# Calculated band gaps for a set of crystals of three elements

The table below lists the band gaps of 12 crystals of three elements, calculated with PBE+U in SIESTA 5.4.2. The crystal structures used here had been relaxed beforehand with PBEsol. Mean atomic masses were not computed in this study but derived from the formulas.

| crystal | structure | mean atomic mass (u) | band gap (eV) |
|---|---|---|---|
| HfSiO4 | P2_1/m | 45.1 | 4.641 |
| Si2GeO6 | C222 | 25.0 | 4.608 |
| ZrGeO4 | Pc | 38.0 | 3.519 |
| Hf2N2O | Cmc2_1 | 80.2 | 3.381 |
| LaTaO4 | Cmc2_1 | 64.0 | 3.310 |
| ZrCdO3 | R-3 | 50.3 | 3.232 |
| BaZrO3 | cubic perovskite | 55.3 | 3.125 |
| PbZrO3 | Pnma | 69.3 | 2.663 |
| VAlO4 | I4_1/a | 23.7 | 2.122 |
| NaInO2 | R-3m | 42.5 | 2.094 |
| TaNbO5 | P2/m | 50.6 | 1.635 |
| Ta3NbO10 | P4mm | 56.8 | 1.187 |

- HfSiO4 has the largest band gap in the set, at 4.641 eV, while the smallest band gap belongs to Ta3NbO10, at 1.187 eV.
- The band gap and the mean atomic mass appear to vary independently here.
- If we split the table into crystals that contain tantalum and those that do not, the 3 in the first group have a mean band gap of 2.044 eV and the rest a mean of 3.265 eV.